### Point defects in crystals that contain ruthenium: change in volume per atom and density of states near the Fermi level

For 14 point defects in crystals that contain ruthenium, the change in volume per atom and density of states near the Fermi level below were calculated with r2SCAN using the unnamed code.

\begin{tabular}{lrrrr}
\hline
crystal & crystal structure & defect & change in volume (\%) & DOS within 0.4 eV of the Fermi level (states/eV per atom) \\
\hline
TiAl5Ru6 & Cmmm & In-doped, cell of 36 atoms & 1.4 & 0.7 \\
Sr2RuSnO6 & I4/m & Al-doped, cell of 40 atoms & -2.9 & 0.2 \\
ScRu & CsCl type & 25\% Zr & 1.3 & 0.6 \\
NbAlRu2 & Heusler & Sn-doped, cell of 32 atoms & 1.1 & 0.3 \\
Nb3Ru & P4/mmm & Sc-doped, cell of 32 atoms & 0.4 & 0.6 \\
Pt3Ru2 & R-3m & Ag-doped, cell of 35 atoms & 0.3 & 1.0 \\
CaRuO3 & P6\_322 & Y-doped, cell of 30 atoms & -0.7 & 0.6 \\
RuO2 & Pa-3 & N-doped, cell of 48 atoms & 0.1 & 0.5 \\
Ru & hcp & 2.78\% Ag & 0.6 & 0.8 \\
PtRu5 & P-6m2 & Co-doped, +1.5\% biaxial strain in the (0001) plane, cell of 24 atoms & -0.6 & 1.0 \\
RuMo & WC type & W-doped, cell of 36 atoms & 0.1 & 0.9 \\
VRu & CsCl type & Ti-doped, cell of 32 atoms & 0.5 & 1.5 \\
Sr2RuO4 & I4/mmm & Cl-doped, cell of 35 atoms & 3.2 & 0.5 \\
TiAlRu2 & P4/mmm & 25\% Ag & 3.9 & 0.3 \\
\hline
\end{tabular}

In this table, the change in volume per atom does not follow the density of states near the Fermi level in any clear way. TiAlRu2 with 25% Ag has the largest change in volume per atom in the table (3.9 %), Al-doped Sr2RuSnO6 the smallest change in volume per atom (−2.9 %).